### Calculated longitudinal speed of sound, bulk modulus and mean nearest-neighbour distance of crystals of space group Pmn2_1

Calculations with PET-OMAD-S in UPET 0.3.1 gave the longitudinal speed of sound, bulk modulus and mean nearest-neighbour distance of 7 crystals of space group Pmn2_1, which are collected in the table below.

```
crystal   longitudinal speed of sound (km/s)  bulk modulus (GPa)  mean nearest-neighbour distance (Å)
Cd2SeS                                   3.8                55.0                                 2.55
Si2Ge3Pb                                 4.3                59.6                                 2.43
Ge3C                                     5.6               100.5                                 2.02
InPt2As                                  3.8               144.1                                 2.57
WMoC                                     6.1               304.6                                 2.10
TiPtSiGe                                 4.9               144.0                                 2.51
Al2PN                                    8.2               117.2                                 2.02
```

The mean nearest-neighbour distance and the longitudinal speed of sound generally moved in opposite directions: a larger mean nearest-neighbour distance mostly went with a lower longitudinal speed of sound. This tendency did not hold for WMoC and Ge3C. Although WMoC had the larger mean nearest-neighbour distance (2.10 Å against 2.02 Å), its longitudinal speed of sound of 6.1 km/s was higher than the 5.6 km/s of Ge3C.